The values in the table are not measured but calculated: band gap, mean nearest-neighbour distance and formation energy for 12 crystals that contain oxygen, obtained with PBE in VASP. Keep in mind that the mean atomic mass needs no calculation of this kind, since the formula alone fixes it.

| crystal | structure | band gap (eV) | mean nearest-neighbour distance (Å) | formation energy (eV/atom) | mean atomic mass (u) |
|---|---|---|---|---|---|
| WMoO5 | Pmma | 0.0 | 1.90 | -1.96 | 51.40 |
| HfTi2GeO8 | Pmmm | 1.6 | 1.96 | -2.77 | 39.57 |
| ZrW3O8 | P-4m2 | 0.0 | 2.01 | -2.10 | 64.23 |
| Ti2SnPb3O9 | Pm | 2.0 | 2.03 | -2.02 | 65.34 |
| ZnCdCuO3 | Imm2 | 0.0 | 2.03 | -0.91 | 48.22 |
| TiSnO3 | cubic perovskite | 1.1 | 2.14 | -2.21 | 42.91 |
| Mg6ZnCd3O10 | Pm | 1.8 | 2.16 | -2.02 | 35.42 |
| Sr2NbInO6 | Fm-3m | 3.6 | 2.19 | -2.59 | 47.90 |
| BaSr3Zr4O12 | Pm | 3.5 | 2.21 | -3.30 | 47.85 |
| CaRhSO2 | P4/mmm | 0.0 | 2.22 | -1.11 | 41.41 |
| NaLiIn2O2 | P4/mmm | 0.0 | 2.26 | -0.99 | 48.59 |
| La5ScO9 | P3m1 | 3.3 | 2.36 | -3.39 | 58.90 |

Here the formation energy and the band gap tend to move in opposite directions. Not every pair follows this. Although Ti2SnPb3O9 has a higher formation energy than TiSnO3 (-2.02 eV/atom against -2.21 eV/atom), its band gap is larger (2.0 eV against 1.1 eV).